### Computed mean nearest-neighbour distance and band gap of films that contain indium

For each of 12 films that contain indium, the mean nearest-neighbour distance and band gap were calculated with PBE in Quantum ESPRESSO and entered in the table below.

| crystal | crystal structure | film | mean nearest-neighbour distance (Å) | band gap (eV) |
|---|---|---|---|---|
| InSn4(001) | – | 8 Å, In at the surface | 3.06 | 0.00 |
| InAgSn(010) | Cm | 6.4 Å | 2.98 | 0.00 |
| In2Ag(0001) | – | 7 Å, In at the surface | 2.92 | 0.00 |
| In4NiAg(100) | I422 | 6.8 Å | 2.66 | 0.00 |
| MnInNi2(110) | Heusler | 6.4 Å | 2.54 | 0.00 |
| AlGaInP3(010) | Cm | 6.0 Å | 2.39 | 0.67 |
| YInN2(001) | I4_1/amd | 9.4 Å | 2.31 | 0.00 |
| In2BiN(110) | – | 10 Å, N at the surface | 2.30 | 0.00 |
| ScInN2(010) | Cmmm | 4.6 Å | 2.20 | 0.00 |
| InBP2(11-20) | P3m1 | 3.7 Å | 2.04 | 0.90 |
| ScZnInO4(11-20) | R3m | 6.9 Å | 1.99 | 1.79 |
| In2B2P3N(11-20) | – | 7 Å, N at the surface | 1.91 | 0.81 |

The mean nearest-neighbour distance and the band gap broadly run against each other: crystals whose mean nearest-neighbour distance is larger mostly have a smaller band gap. A departure from this is found for AlGaInP3(010) and ScInN2(010). Although the mean nearest-neighbour distance of AlGaInP3(010) is larger (2.39 Å versus 2.20 Å), its band gap is larger (0.67 eV versus 0.00 eV). InSn4(001) shows the largest mean nearest-neighbour distance in the table (3.06 Å), In2B2P3N(11-20) the smallest (1.91 Å).